**Calculated mean nearest-neighbour distance and density of crystals of space group Cmcm**

The table below gives the mean nearest-neighbour distance and density of 15 crystals of space group Cmcm, as calculated with PET-OMat-S+D3(BJ) in UPET. Unlike the other columns, the mean atomic mass requires no calculation, being fixed by the formula.

```
crystal	mean atomic mass (u)	mean nearest-neighbour distance (Å)	density (g/cm³)
InI	120.86	3.2447	5.6
SrBiBrO2	81.70	2.5025	6.5
SrBiClO2	72.81	2.4766	6.0
Ag2S	82.60	2.4549	7.2
CuAgSe	83.46	2.4367	7.5
Na2Si2Se5	55.22	2.4162	3.6
AgAuS	112.30	2.3989	9.5
PbZrO3	69.28	2.1989	8.1
La3NbO7	56.51	2.1691	6.3
LiTaO3	47.18	1.9064	5.6
MgTi2O5	25.00	1.8923	3.6
MgVO3	24.65	1.8488	2.9
Al2SiO5	20.26	1.7819	3.6
VCrO4	27.82	1.7781	3.9
CrAsO4	31.82	1.7599	4.6
```

The mean nearest-neighbour distance generally increases with the mean atomic mass. Where the mean atomic mass is higher, the mean nearest-neighbour distance is for the most part larger too. The tendency does not hold for AgAuS and SrBiClO2. With a mean atomic mass of 112.30 u, AgAuS lies above SrBiClO2 at 72.81 u, yet the mean nearest-neighbour distance of AgAuS is smaller, with 2.3989 Å against 2.4766 Å. Another departure concerns CrAsO4 and MgVO3. Although CrAsO4 possesses the higher mean atomic mass of the two, 31.82 u as opposed to 24.65 u, its mean nearest-neighbour distance of 1.7599 Å is smaller than that of MgVO3, which is 1.8488 Å. The largest mean nearest-neighbour distance in the table belongs to InI (3.2447 Å). The smallest is that of CrAsO4 (1.7599 Å).